## Crystals of space group P4mm, calculated density, minimum optical phonon frequency and maximum zone-centre phonon frequency without LO shift

For 8 crystals of space group P4mm, density, minimum optical phonon frequency and maximum zone-centre phonon frequency without LO shift were calculated with PBEsol using VASP 6.6.1. The results are listed below.

```
crystal,density (g/cm³),min. optical phonon at Γ (cm⁻¹),"max. phonon at Γ, no LO shift (cm⁻¹)"
SrHfSb2Se2,7.4,-31,175.4
GaInSbAs,6.3,22,202.7
BaCd2AsP,5.3,49,280.4
TiSnO3,5.5,72,769.3
Al3CuPtRh,9.1,83,353.1
NaTi2PC,2.9,103,601.7
MgZrInRu,7.3,103,298.5
NiIrSi2,10.1,142,409.9
```

Of all entries, NiIrSi2 shows the highest minimum optical phonon frequency and SrHfSb2Se2 the lowest: 142 cm⁻¹ against -31 cm⁻¹. Crystals with a higher maximum zone-centre phonon frequency without LO shift mostly have a higher minimum optical phonon frequency as well. An exception: TiSnO3 has a maximum zone-centre phonon frequency without LO shift of 769.3 cm⁻¹ against 298.5 cm⁻¹ for MgZrInRu, so the higher value, but a minimum optical phonon frequency of 72 cm⁻¹ against 103 cm⁻¹, which is lower. A negative value in the phonon column marks an imaginary frequency. This means the structure does not hold in this form.